We calculated the c-axis Drude plasma energy, mean nearest-neighbour distance and c-axis phonon-limited resistivity at 300 K of 12 crystals of space group R-3m with r2SCAN in the unnamed plane-wave code. The results are collected in the table.

<table>
<tr><th>crystal</th><th>c-axis Drude plasma energy (eV)</th><th>mean nearest-neighbour distance (Å)</th><th>c-axis phonon-limited resistivity at 300 K (μΩ cm)</th></tr>
<tr><td>Sc2AsTe</td><td>2.600</td><td>2.7772</td><td>47</td></tr>
<tr><td>Hf2Al3Rh</td><td>4.568</td><td>2.7192</td><td>19</td></tr>
<tr><td>Hf2Al3Ni</td><td>4.274</td><td>2.6810</td><td>21</td></tr>
<tr><td>Ru</td><td>5.471</td><td>2.6251</td><td>21</td></tr>
<tr><td>Sc2SeS</td><td>2.499</td><td>2.6185</td><td>99</td></tr>
<tr><td>V3Mo2</td><td>5.655</td><td>2.5953</td><td>13</td></tr>
<tr><td>Cu</td><td>8.924</td><td>2.5208</td><td>2</td></tr>
<tr><td>HfNiSi4</td><td>4.154</td><td>2.3705</td><td>24</td></tr>
<tr><td>Nb2GaC</td><td>4.934</td><td>2.3472</td><td>35</td></tr>
<tr><td>Ti2AlC</td><td>1.991</td><td>2.3018</td><td>51</td></tr>
<tr><td>ZrHfN2</td><td>7.148</td><td>2.2619</td><td>22</td></tr>
<tr><td>NbAlC2</td><td>4.365</td><td>2.1825</td><td>56</td></tr>
</table>

In this set, Ti2AlC has the lowest c-axis Drude plasma energy, 1.991 eV, and Cu the highest, 8.924 eV. As a tendency, the c-axis phonon-limited resistivity at 300 K is lower for the crystals with a higher c-axis Drude plasma energy.

The tendency fails for Nb2GaC and Hf2Al3Ni. Although Nb2GaC has the higher c-axis Drude plasma energy, 4.934 eV against 4.274 eV, its c-axis phonon-limited resistivity at 300 K of 35 μΩ cm is higher than the 21 μΩ cm of Hf2Al3Ni. Hf2Al3Rh and ZrHfN2 form another exception. Although ZrHfN2 has the higher c-axis Drude plasma energy of the two, at 7.148 eV compared with 4.568 eV, its c-axis phonon-limited resistivity at 300 K of 22 μΩ cm is higher than the 19 μΩ cm of Hf2Al3Rh.